In the table, 9 films with (100) faces that contain arsenic are listed together with their density of states near the Fermi level, band gap and surface energy, obtained from r2SCAN calculations performed in GPAW.

| crystal | crystal structure | film | DOS within 0.2 eV of the Fermi level (states/eV per atom) | band gap (eV) | surface energy (J/m²) |
|---|---|---|---|---|---|
| SrPd2As2(100) | I4/mmm | 4.4 Å | 0.41 | 0.0 | 0.76 |
| MoAs2(100) | C2/m | 7.9 Å | 0.62 | 0.0 | 1.23 |
| NbAsP(100) | C2/m | 11.9 Å | 0.25 | 0.0 | 2.21 |
| YCuAs2(100) | P4/nmm | 7.7 Å | 0.16 | 0.0 | 1.14 |
| NiAs2(100) | Pnnm | 11.8 Å | 0.29 | 0.0 | 1.35 |
| TaSiAs(100) | P4/nmm | 10.4 Å | 0.41 | 0.0 | 2.01 |
| ZrCuSiAs(100) | P4/nmm | 3.6 Å | 0.40 | 0.0 | 1.50 |
| Cu2As(100) | P4/nmm | 5.6 Å | 0.57 | 0.0 | 0.94 |
| SrCu2As2(100) | I4/mmm | 8.3 Å | 0.26 | 0.0 | 0.84 |

The lowest surface energy was calculated for SrPd2As2(100), 0.76 J/m², whereas NbAsP(100) reaches the highest surface energy in the set, 2.21 J/m². For the crystals listed here, the surface energy and the density of states near the Fermi level appear to be unrelated.